Volume per atom, formation energy and density for a set of crystals that contain silicon

This table holds calculated volume per atom, formation energy and density for 11 crystals that contain silicon. The calculations were done in VASP at the PBE level. Mind that the mean atomic mass is not calculated here. It is fixed by the chemical formula.

\begin{tabular}{lrrrrr}
\hline
crystal & structure & volume per atom (Å³) & formation energy (eV/atom) & density (g/cm³) & mean atomic mass (u) \\
\hline
SiO2 & Ima2 & 18.49 & -2.805 & 1.8 & 20.0 \\
Mg6SiGe2 & Immm & 21.80 & -0.234 & 2.7 & 35.5 \\
Si6Ge3SnC4 & R3m & 14.84 & 0.175 & 4.4 & 39.5 \\
SiPb & wurtzite & 30.91 & 0.466 & 6.3 & 117.6 \\
Ni3RuSi4 & Pm & 12.60 & -0.541 & 6.4 & 48.7 \\
Fe3Co4Ni2Si3 & P-3m1 & 11.13 & -0.331 & 7.5 & 50.4 \\
ZrTaSi2Ge2 & P2 & 16.45 & -0.410 & 8.0 & 78.9 \\
Co4SiGe3 & R3 & 12.05 & -0.287 & 8.3 & 60.2 \\
Ru4Si3Ge & Pm & 14.00 & -0.458 & 8.3 & 70.1 \\
Hf2CoRu3Si4 & C222 & 15.03 & -0.716 & 9.2 & 83.1 \\
Pd4SiPb & Pmmn & 16.84 & -0.354 & 10.9 & 110.2 \\
\hline
\end{tabular}

As a rule, the mean atomic mass is higher where the density is higher, though the rule is not strict. The tendency does not hold for Co4SiGe3 and SiPb. With 8.3 g/cm³ against 6.3 g/cm³, Co4SiGe3 has the higher density, but with 60.2 u against 117.6 u, its mean atomic mass is lower. SiPb has the heavier atoms and still the lower density. The volume per atom explains this fully: 30.91 Å³ for SiPb, against 12.05 Å³ for Co4SiGe3. With density given by mean atomic mass over volume per atom, the volume difference wins. Compare SiPb and Ni3RuSi4. Their density is close (6.3 g/cm³ against 6.4 g/cm³), their mean atomic mass is not (117.6 u against 48.7 u). The density ranges from 1.8 g/cm³ for SiO2 to 10.9 g/cm³ for Pd4SiPb.